For 9 crystals of space group R-3 that contain oxygen, density, elastic constant C13, lattice parameter c and bulk modulus were calculated with MACE-MPA-0+D3(BJ), using MACE.

\begin{tabular}{lrrrr}
\hline
crystal & density (g/cm³) & C13 (GPa) & c (Å) & bulk modulus (GPa) \\
\hline
GaInO3 & 6.811 & 113.54 & 14.21 & 180 \\
Li2TaPO6 & 5.932 & 132.79 & 12.92 & 180 \\
ScAl3O6 & 3.629 & 69.66 & 14.77 & 178 \\
Li2TaVO6 & 5.650 & 100.75 & 13.56 & 155 \\
Li2NbSbO6 & 5.027 & 93.90 & 13.81 & 142 \\
Sc2GaInO6 & 5.035 & 73.80 & 14.94 & 139 \\
Li2NbBiO6 & 5.889 & 91.09 & 14.48 & 127 \\
Ba6Na2TaBiO12 & 6.393 & 47.87 & 12.07 & 82 \\
Ba6Na2BiAsO12 & 6.080 & 40.88 & 12.01 & 77 \\
\hline
\end{tabular}

Crystals with a higher bulk modulus mostly have a higher elastic constant C13 as well. The trend fails for ScAl3O6 against Li2NbSbO6. Bulk modulus: 178 GPa and 142 GPa. Elastic constant C13: 69.66 GPa and 93.90 GPa. So ScAl3O6 has the higher bulk modulus, yet its elastic constant C13 is lower. GaInO3 and ScAl3O6 match in bulk modulus (180 GPa against 178 GPa) but not in elastic constant C13 (113.54 GPa against 69.66 GPa).